The table lists the ionisation energy, electron affinity and minimum direct gap of 12 films that contain oxygen, calculated with HSEsol in the unnamed code. The calculations start from structures previously relaxed with PBE.

<table>
<tr><th>crystal</th><th>crystal structure</th><th>film</th><th>ionisation energy (eV)</th><th>electron affinity (eV)</th><th>minimum direct gap (eV)</th></tr>
<tr><td>MgTiO3(0001)</td><td>R-3</td><td>9.4 Å</td><td>5.21</td><td>1.495</td><td>3.784</td></tr>
<tr><td>AlInCu2O4(11-20)</td><td>P-3m1</td><td>7.8 Å</td><td>5.34</td><td>3.859</td><td>1.491</td></tr>
<tr><td>MgZn2CdO4(010)</td><td>Amm2</td><td>8.0 Å</td><td>5.66</td><td>5.053</td><td>0.602</td></tr>
<tr><td>CoAgO2(11-20)</td><td>P6_3/mmc</td><td>4.3 Å</td><td>5.72</td><td>4.313</td><td>1.403</td></tr>
<tr><td>AlInO3(11-20)</td><td>R3m</td><td>9.8 Å</td><td>6.73</td><td>4.024</td><td>2.767</td></tr>
<tr><td>MgZn2O3(11-20)</td><td>P3m1</td><td>9.8 Å</td><td>6.75</td><td>3.621</td><td>3.167</td></tr>
<tr><td>HfTiO4(001)</td><td>P2/c</td><td>10.3 Å</td><td>7.11</td><td>3.358</td><td>3.755</td></tr>
<tr><td>TaVO5(100)</td><td>Pmn2_1</td><td>3.8 Å</td><td>8.10</td><td>4.389</td><td>3.714</td></tr>
<tr><td>TiWO5(100)</td><td>Pmn2_1</td><td>5.7 Å</td><td>8.20</td><td>5.105</td><td>3.760</td></tr>
<tr><td>TiO2(110)</td><td>C2/m</td><td>10.7 Å</td><td>8.41</td><td>4.152</td><td>4.315</td></tr>
<tr><td>AgReO4(001)</td><td>I4_1/a</td><td>5.8 Å</td><td>8.70</td><td>4.758</td><td>4.014</td></tr>
<tr><td>TiSiO4(100)</td><td>Cmmm</td><td>6.3 Å</td><td>9.07</td><td>4.255</td><td>5.096</td></tr>
</table>

Of the crystals in the table, TiSiO4(100) has the largest minimum direct gap (5.096 eV) and MgZn2CdO4(010) the smallest minimum direct gap (0.602 eV). A larger minimum direct gap is, in most cases, accompanied by a higher ionisation energy. The trend does not hold for MgTiO3(0001) and AlInO3(11-20). Although the minimum direct gap of MgTiO3(0001) is larger (3.784 eV compared with 2.767 eV), its ionisation energy is lower, at 5.21 eV against 6.73 eV. Averaged over the 5 crystals that contain titanium, the minimum direct gap is 4.142 eV, against 2.451 eV for the other crystals.